## Films that contain platinum: net spin moment per atom and density of states near the Fermi level

Here we collect the net spin moment per atom and density of states near the Fermi level of 14 films that contain platinum. The values come from calculations with PBE, run in CP2K 2026.2. A separate relaxation with PBEsol gave the crystal structures used here.

| crystal | crystal structure | film | net moment per atom (μB) | DOS within 0.2 eV of the Fermi level (states/eV per atom) |
|---|---|---|---|---|
| Ni2Pt(001) | – | 10 Å, Pt at the surface | 0.00 | 2.4 |
| CoPt2Mo(110) | – | 8 Å, Mo at the surface | 0.00 | 1.2 |
| Ni3Pt(111) | Cu3Au type | 4.2 Å | 0.68 | 1.6 |
| MnAl2Pt3(110) | – | 13 Å, Mn at the surface | 0.72 | 0.5 |
| CrPtSb2(10-10) | P-3m1 | 10.7 Å | 0.82 | 0.4 |
| FeNi3Pt(100) | – | 7 Å, Pt at the surface | 1.04 | 1.1 |
| Fe3Ni2Pt3(111) | – | 8 Å, Pt at the surface | 1.32 | 0.8 |
| MnPtSb(110) | half-Heusler | 4.3 Å | 1.39 | 0.7 |
| Fe2PdPt(110) | Pmmm | 6.5 Å | 1.72 | 0.8 |
| FePt(110) | P4/mmm | 3.8 Å | 1.80 | 0.9 |
| Fe2NiPt(110) | Pmmm | 4.2 Å | 1.83 | 1.1 |
| Mn2PtIr(001) | C2/m | 4.3 Å | 1.97 | 1.1 |
| Fe6AuPt(111) | – | 8 Å, Au at the surface | 2.11 | 1.1 |
| Fe3Pt(111) | Cu3Au type | 8.5 Å | 2.20 | 1.1 |

The density of states near the Fermi level and the net spin moment per atom appear unrelated in this table. We can split the table in two. The 7 crystals that contain iron average 1.72 μB in net spin moment per atom. The others average 0.80 μB.